**Densities of states near the Fermi level of crystals of space group R-3m**

Calculated values of densities of states near the Fermi level for 8 crystals of space group R-3m follow. Method: WC, program: FLEUR. Before the calculations, each structure was relaxed using r2SCAN. The column of mean atomic mass was taken from the formulas, not computed.

```
crystal      DOS within 0.2 eV of the Fermi level (states/eV per atom)  mean atomic mass (u)
NiAu                                                             1.322                127.83
Ag                                                               0.285                107.87
GaHgSe2                                                          0.202                107.06
Ca2N                                                             0.301                 31.39
GeBi2Te2Se2                                                      0.420                129.10
TaB2                                                             0.108                 67.52
HfVO4                                                            0.514                 48.90
Al4CoIr2                                                         0.539                 78.76
```

Of all entries, NiAu reaches the highest density of states near the Fermi level (1.322 states/eV per atom), while TaB2 has the lowest (0.108 states/eV per atom). The mean atomic mass and the density of states near the Fermi level do not follow each other in any clear way here. With mean atomic masses of 127.83 u and 129.10 u, NiAu and GeBi2Te2Se2 are almost equal in mean atomic mass, while their densities of states near the Fermi level of 1.322 states/eV per atom and 0.420 states/eV per atom differ clearly.